# Computed volume per atom and maximum atomic spin moment for crystals of space group Pmc2_1

For 12 crystals of space group Pmc2_1, the volume per atom and maximum atomic spin moment come from calculations with PBE in VASP. The table collects them.

```
crystal,volume per atom (Å³),max. spin moment of an atom (μB)
Mn2AsP,13.11,1.71
CaCoHg,23.68,1.40
Co2MoB3,9.37,0.62
HfFeSb,17.90,1.24
GaFeNi3Ge3,13.69,1.20
Ca2FePtAs2,21.19,2.11
FeCoNi,11.13,2.45
FeMo2B2,10.48,1.81
MnRuP2,12.44,0.31
V2Ni2Pb,14.80,1.19
Co2MoGe3,14.25,0.41
VAuPtSi3,14.88,0.00
```

No clear link between the maximum atomic spin moment and the volume per atom appears in these results. The volume per atom is largest for CaCoHg (23.68 Å³) and smallest for Co2MoB3 (9.37 Å³). Of the crystals in the table, 3 contain molybdenum. They average 11.37 Å³ in volume per atom. The remaining crystals average 15.87 Å³.